Results for films that contain oxygen: ionisation energy, electron affinity and maximum atomic spin moment

This memo collects calculated ionisation energy, electron affinity and maximum atomic spin moment for 13 films that contain oxygen. The calculations were run with PBEsol in the unnamed code.

| crystal | crystal structure | film | ionisation energy (eV) | electron affinity (eV) | max. spin moment of an atom (μB) |
|---|---|---|---|---|---|
| Li2VAlO4(100) | Pmmn | 8.1 Å | 2.54 | 2.4 | 1.39 |
| BaY2NiO5(100) | Immm | 3.7 Å | 3.56 | 2.6 | 1.46 |
| CaFeSO(11-20) | P6_3mc | 7.5 Å | 3.71 | 3.5 | 2.91 |
| MgVO3(110) | Cmcm | 18.6 Å | 3.87 | 3.5 | 0.75 |
| LuCrO3(100) | Pnma | 5.5 Å | 4.00 | 3.6 | 2.19 |
| Gd2O3(11-20) | P-3m1 | 7.4 Å | 4.05 | 1.7 | 6.83 |
| GdScO3(11-20) | – | 7 Å, Sc at the surface | 4.98 | 2.3 | 6.81 |
| Ba2CuP2O8(001) | – | 13 Å, O at the surface | 5.00 | 4.5 | 0.62 |
| HfVO4(100) | P2_1 | 4.8 Å | 5.12 | 4.9 | 0.61 |
| Ca2Ti2MnO8(110) | C2/m | 5.2 Å | 5.34 | 3.7 | 2.37 |
| GdNbO4(101) | I4_1/a | 14.2 Å | 5.41 | 2.5 | 6.88 |
| NiWO4(001) | P2/c | 4.9 Å | 6.38 | 6.3 | 1.44 |
| NbNiO4(001) | P2/c | 9.9 Å | 7.01 | 6.7 | 0.71 |

At the upper end of the maximum atomic spin moment values is GdNbO4(101), with 6.88 μB. At the lower end is HfVO4(100), with 0.61 μB. The maximum atomic spin moment and the electron affinity mostly move in opposite directions. A crystal with a larger maximum atomic spin moment usually has a smaller electron affinity. Comparing Ca2Ti2MnO8(110) with Li2VAlO4(100) shows an exception. The maximum atomic spin moment of Ca2Ti2MnO8(110) is larger (2.37 μB against 1.39 μB), while its electron affinity is larger (3.7 eV against 2.4 eV). The same departure from the tendency is seen for GdNbO4(101) relative to GdScO3(11-20). GdNbO4(101) has a larger maximum atomic spin moment, 6.88 μB as opposed to 6.81 μB. Its electron affinity is nevertheless larger, at 2.5 eV compared with 2.3 eV for GdScO3(11-20). Averaged over the 3 crystals that contain gadolinium, the maximum atomic spin moment is 6.84 μB, compared with 1.45 μB for the rest.